## Electron affinity and band gap computed for sheets that contain sulfur

The table below lists the electron affinity and band gap of 12 sheets that contain sulfur, calculated with HSEsol in VASP. Before the calculations, each structure was relaxed using PBE+D3(BJ).

```
crystal                          form  electron affinity (eV)  band gap (eV)
ZrS2            turned 180°, S over S                   5.281          1.677
SnS2                     single layer                   5.051          2.336
MoS2                     single layer                   4.002          2.412
TiS3                     single layer                   4.780          1.102
Bi2S2O                       2 layers                   4.517          0.878
SnSeS                        2 layers                   5.094          1.448
HfSeS                        2 layers                   5.024          1.305
WS2      turned 180°, S over a hollow                   3.713          2.008
PtS2                         4 layers                   4.893          0.865
ZrHfS4                   single layer                   5.132          1.829
InS                      single layer                   4.254          2.763
In2S3     parallel, S over a deeper S                   5.817          1.527
```

Within this set, the electron affinity does not follow the band gap in any clear way. The electron affinity is largest for In2S3 and smallest for WS2, at 5.817 eV and 3.713 eV respectively.